This entry covers 14 crystals of space group R-3m. Their bulk modulus and formation energy come from PET-OMAD-S calculations run in UPET.

```
crystal   bulk modulus (GPa)  formation energy (eV/atom)
Ta3Al3N8               228.8                       -1.17
Nb5CN4                 295.0                       -1.09
Zr2TaB6                229.9                       -0.98
Zr3Ta2C5               248.2                       -0.90
TiTa2B6                252.4                       -0.88
Ti4VC5                 264.1                       -0.86
Nb3Ru2N5               278.0                       -0.56
Al4AuPd                108.0                       -0.53
K4ZnAs2                 15.4                       -0.42
HfTiB2                 151.5                       -0.36
Ge2SeS                  65.8                       -0.26
KN3                     16.6                       -0.25
SiPb3S8                 33.2                       -0.15
KPb3                    17.8                       -0.12
```

The formation energy mostly falls as the bulk modulus rises. Nb3Ru2N5 and Ta3Al3N8 go against this: Nb3Ru2N5 has a bulk modulus of 278.0 GPa and Ta3Al3N8 one of 228.8 GPa, but the formation energy is -0.56 eV/atom for Nb3Ru2N5 and -1.17 eV/atom for Ta3Al3N8, so that of Nb3Ru2N5 is higher. Of all the crystals listed, KPb3 comes out with the highest formation energy (-0.12 eV/atom), while Ta3Al3N8 has the lowest (-1.17 eV/atom). Splitting the table helps here: 4 crystals contain tantalum, with a mean formation energy of -0.98 eV/atom, against -0.46 eV/atom for the others.